Computed minimum optical phonon frequency, bulk modulus and Young's modulus for crystals that contain tantalum

We calculated the minimum optical phonon frequency, bulk modulus and Young's modulus of 11 crystals that contain tantalum with LDA in VASP and list the results below.

| crystal | structure | min. optical phonon at Γ (cm⁻¹) | bulk modulus (GPa) | Young's modulus (GPa) |
|---|---|---|---|---|
| Cs2RbTaSe8 | I-42m | 12.3 | 23.4 | 25.3 |
| YTaO4 | I-4m2 | 49.8 | 181.4 | 84.5 |
| ScTaO4 | I-4m2 | 118.8 | 187.6 | 154.0 |
| TaAs | I4_1md | 126.6 | 199.2 | 262.1 |
| TaNbP2 | Imm2 | 165.3 | 218.4 | 306.8 |
| ScTaSi2O8 | I-4m2 | 128.3 | 247.0 | 299.2 |
| TaV2W3 | Cmmm | 63.2 | 273.5 | 263.8 |
| Ta2VN3 | P-6 | 153.6 | 322.9 | 466.2 |
| TaNbN2 | P-6m2 | 186.8 | 366.8 | 607.5 |
| Ta2NbN3 | R32 | 224.1 | 371.1 | 620.6 |
| Ta2WN3 | R32 | 178.1 | 394.9 | 571.7 |

Ordered by Young's modulus, the crystals fall roughly into the same order of minimum optical phonon frequency. TaV2W3 is an exception: its Young's modulus is higher than that of ScTaO4 (263.8 GPa against 154.0 GPa), yet its minimum optical phonon frequency is lower (63.2 cm⁻¹ against 118.8 cm⁻¹). Averaged over the 4 crystals that contain nitrogen, the minimum optical phonon frequency is 185.7 cm⁻¹, against 94.9 cm⁻¹ for the rest.